For 6 crystals that contain nickel, we calculated the mean nearest-neighbour distance and density of states near the Fermi level with PBE, using VASP, and collect the results here.

| crystal | mean nearest-neighbour distance (Å) | DOS within 0.2 eV of the Fermi level (states/eV per atom) |
|---|---|---|
| YAlNi (P-62m) | 2.70 | 0.8 |
| ZrNiCu (P-62m) | 2.55 | 0.7 |
| NiAgRu2 (P4mm) | 2.62 | 1.2 |
| AlFeNi6 (P4/mmm) | 2.50 | 0.8 |
| Ni2PI (Cm) | 2.32 | 0.7 |
| Ni3Cu2Sn2 (C2/m) | 2.48 | 0.6 |

In this set, the mean nearest-neighbour distance is largest for YAlNi (2.70 Å) and smallest for Ni2PI (2.32 Å). As the density of states near the Fermi level rises, the mean nearest-neighbour distance mostly rises too, though not in every case. NiAgRu2 runs against this trend: its density of states near the Fermi level is higher than that of YAlNi (1.2 states/eV per atom against 0.8 states/eV per atom), yet its mean nearest-neighbour distance, at 2.62 Å, is smaller than the 2.70 Å of YAlNi.